The table below lists the shear modulus, effective electron mass and refractive index of 9 crystals that contain magnesium, all calculated with PBEsol in VASP 6.6.1.

```
crystal,structure,shear modulus (GPa),electron mass (mₑ),long-wavelength refractive index
K2CaMgF6,Fm-3m,33,0.532,1.4
Mg2SiSnO6,Cm,45,0.403,1.9
KYMgN2,P-4m2,18,0.320,2.2
MgTiO3,cubic perovskite,92,0.311,2.5
MgAl4HgO8,F-43m,73,0.290,1.9
CsKMgSe2,P-4m2,9,0.289,2.1
MgSiN2,R3m,81,0.271,2.2
Mg2TeSe,Pmn2_1,13,0.180,2.3
Mg2Zn2CdTe5,Imm2,16,0.114,2.7
```

As a rule, though not in every case, the crystals with a larger effective electron mass are those with a lower refractive index. MgTiO3 and MgSiN2 go against this tendency: with an effective electron mass of 0.311 mₑ, MgTiO3 exceeds MgSiN2 (0.271 mₑ) in this respect, yet its refractive index, 2.5, is higher than that of MgSiN2, 2.2.

KYMgN2 and MgAl4HgO8 also go against the tendency: KYMgN2 has the larger effective electron mass (0.320 mₑ against 0.290 mₑ), yet its refractive index is higher than that of MgAl4HgO8 (2.2 against 1.9). Taken as a group, the 3 crystals that contain potassium average 0.380 mₑ in effective electron mass, against 0.262 mₑ for all other entries.